The values below are electron affinity and band gap of 7 films that contain zinc, computed with PBEsol as implemented in CP2K 2026.2. The crystal structures were relaxed beforehand with a different method, HSE06.

```
crystal	crystal structure	film	electron affinity (eV)	band gap (eV)
TaZn2N3(100)	Cmc2_1	4.9 Å	3.5	2.0
ZnCd4Te4Se(100)	I-4m2	4.5 Å	3.5	1.9
SrZnO2(010)	Pnma	8.3 Å	2.7	1.5
Sr2ZnBiP(010)	P2_1/m	4.5 Å	2.9	1.1
Zn2GeSnAs4(100)	I-4	11.5 Å	4.3	0.5
MgZn2P2(11-20)	P-3m1	9.8 Å	4.3	0.5
ZnAl4As4Se(11-20)	R3m	6.0 Å	4.8	0.4
```

The largest electron affinity in the table belongs to ZnAl4As4Se(11-20) (4.8 eV), the smallest to SrZnO2(010) (2.7 eV). Where the electron affinity is larger, the band gap is usually smaller. TaZn2N3(100) has a larger electron affinity than SrZnO2(010) (3.5 eV against 2.7 eV), yet its band gap is larger: 2.0 eV against 1.5 eV.